We calculated the effective electron mass and effective hole mass of 10 crystals of four elements with MVS. The runs were done in VASP 6.6.1. The table below collects the results. Structural relaxation preceded these calculations and used r2SCAN.

| crystal | structure | electron mass (mₑ) | hole mass (mₑ) |
|---|---|---|---|
| Be2GaCuS4 | I-42m | 0.5 | 0.74 |
| Mg2ZnC3N6 | C2/m | 1.0 | 1.00 |
| ScZnAsSe | R3m | 1.0 | 1.61 |
| GaAg2BiS4 | I-42m | 0.7 | 0.64 |
| Si2GeSn3N8 | Cm | 0.3 | 0.72 |
| GaTlCu2S4 | I-42m | 0.1 | 0.30 |
| ScGaCu2S4 | I-42m | 0.9 | 1.41 |
| CaAlNO | Pmc2_1 | 0.4 | 1.25 |
| AlGaAg2S4 | I-42m | 0.3 | 0.64 |
| Be2InCuS4 | I-42m | 0.3 | 0.70 |

We observe a positive trend between the effective electron mass and the effective hole mass. Exceptions may occur. GaAg2BiS4 and Si2GeSn3N8 form an exception. GaAg2BiS4 leads in effective electron mass, with 0.7 mₑ against 0.3 mₑ. Its effective hole mass is smaller nonetheless, with 0.64 mₑ against 0.72 mₑ.